## Tellurium-doped crystals: maximum gap near the Fermi level, change in volume per atom and distance to the site's neighbours

With r2SCAN in the unnamed plane-wave code, we calculate the maximum gap near the Fermi level, change in volume per atom and distance to the site's neighbours of 15 tellurium-doped crystals and list them below.

```
crystal,crystal structure,defect,max. gap near the Fermi level (eV),change in volume (%),mean distance to neighbours (Å)
SrHBr,P4/nmm,"Te-doped, cell of 48 atoms",2.945,1.242,3.2815
CaF2,fluorite,"Te-doped, cell of 24 atoms",2.926,5.047,2.5391
GeO2,Pbcn,"Te-doped, cell of 24 atoms",1.689,6.755,2.1042
Mg2Si2AsP3,C2,"Te-doped, cell of 64 atoms",1.516,0.559,2.7132
AlGa5As3P3,Pm,"Te-doped, cell of 24 atoms",1.344,2.963,2.6760
AlGaInAsP2,Cm,"Te-doped, cell of 36 atoms",1.329,2.672,2.7404
Ga2AsP,Pmn2_1,"Te-doped, cell of 32 atoms",1.317,3.258,2.6809
Al4GaSb5,Imm2,"Te-doped, cell of 30 atoms",1.216,0.888,2.7692
In2O3,R-3c,"Te-doped, cell of 40 atoms",1.172,1.694,2.1915
Cd2As3I,C2/c,"Te-doped, cell of 36 atoms",1.087,-1.019,2.8643
AlIn2AsP2,P3m1,"Te-doped, cell of 24 atoms",1.060,2.675,2.8391
CdP2,Pna2_1,"Te-doped, cell of 24 atoms",1.011,3.459,2.6034
ZnO,zinc blende,"Te-doped, cell of 32 atoms",0.761,5.775,2.4861
ZnCdAs4,F222,"Te-doped, cell of 24 atoms",0.662,2.367,2.7865
Al2In2SbAs3,Pmm2,"Te-doped, cell of 32 atoms",0.558,2.256,2.8242
```

The change in volume per atom and the distance to the site's neighbours mostly move in opposite directions in this table. The tendency fails for Te-doped Ga2AsP against Te-doped In2O3: the change in volume per atom of Te-doped Ga2AsP is larger (3.258 % versus 1.694 %), and still its distance to the site's neighbours is larger (2.6809 Å versus 2.1915 Å). We find the largest distance to the site's neighbours for Te-doped SrHBr, at 3.2815 Å, and the smallest distance to the site's neighbours for Te-doped GeO2, at 2.1042 Å. If we take the 3 crystals that contain oxygen, their distance to the site's neighbours averages 2.2606 Å. The rest average 2.7765 Å.